Crystals of space group I4mm: density of states near the Fermi level and volume per atom

The table lists 8 crystals of space group I4mm with their density of states near the Fermi level and volume per atom. All values were calculated with PBEsol in VASP 6.6.1.

| crystal | DOS within 0.2 eV of the Fermi level (states/eV per atom) | volume per atom (Å³) |
|---|---|---|
| SrPtSi3 | 0.290 | 18.19 |
| CuAgAu | 0.298 | 15.01 |
| LaRhSi3 | 0.353 | 17.61 |
| Cd4PbSe2S3 | 0.117 | 22.12 |
| GaCuAg | 0.241 | 14.43 |
| ZrVMoN3 | 0.429 | 10.41 |
| TaNbS5 | 0.437 | 33.58 |
| InPdSi | 0.412 | 17.52 |

TaNbS5 has the largest volume per atom in the table, 33.58 Å³. ZrVMoN3 has the smallest, 10.41 Å³. Knowing the density of states near the Fermi level of a crystal here does not tell us much about its volume per atom. The density of states near the Fermi level is almost equal for ZrVMoN3 (0.429 states/eV per atom) and TaNbS5 (0.437 states/eV per atom). The volume per atom is not: 10.41 Å³ for ZrVMoN3, 33.58 Å³ for TaNbS5.